### Crystals that contain palladium: densities

Below are 12 crystals that contain palladium with their densities. We computed them with PBE, using VASP. The mean atomic mass is not a calculated result. It follows from the formula.

```
crystal	structure	mean atomic mass (u)	density (g/cm³)
SrPdO2	P4/mmm	56.51	6.44
Co3PdSi4	Pm	49.44	6.55
Ni2Pd2Si3Ge	Pm	60.89	7.21
AuPdSn8	C222	125.31	8.12
Pd2Ru2Si3Ge	Pm	71.48	8.16
Mn2Fe2Ni3Pd	Pmmm	63.01	8.39
LaPd2Sb2	P4/nmm	119.05	8.48
GaAg3Pd3Sb	R3m	104.29	10.00
Ga2Pd5Pt	I4/mmm	108.33	11.90
Pd2Pt	Cmcm	135.97	14.71
PdIr3SiGe	Pmma	130.63	14.87
AuPd2Pt12	C2/m	183.38	19.41
```

In density, SrPdO2 sits at the bottom with 6.44 g/cm³. AuPd2Pt12 sits at the top with 19.41 g/cm³. Crystals with a higher mean atomic mass mostly have a higher density as well.

The trend fails for AuPdSn8 and GaAg3Pd3Sb. AuPdSn8 has the higher mean atomic mass of the two, 125.31 u against 104.29 u. Still, its density is lower, at 8.12 g/cm³ against 10.00 g/cm³. For AuPdSn8, the volume per atom is 25.633 Å³. For GaAg3Pd3Sb, it is 17.322 Å³. Because density is mean atomic mass divided by volume per atom, this extra room makes AuPdSn8 the less dense one despite its heavier atoms.

PBE tends to overestimate volumes slightly. This makes the densities slightly too low.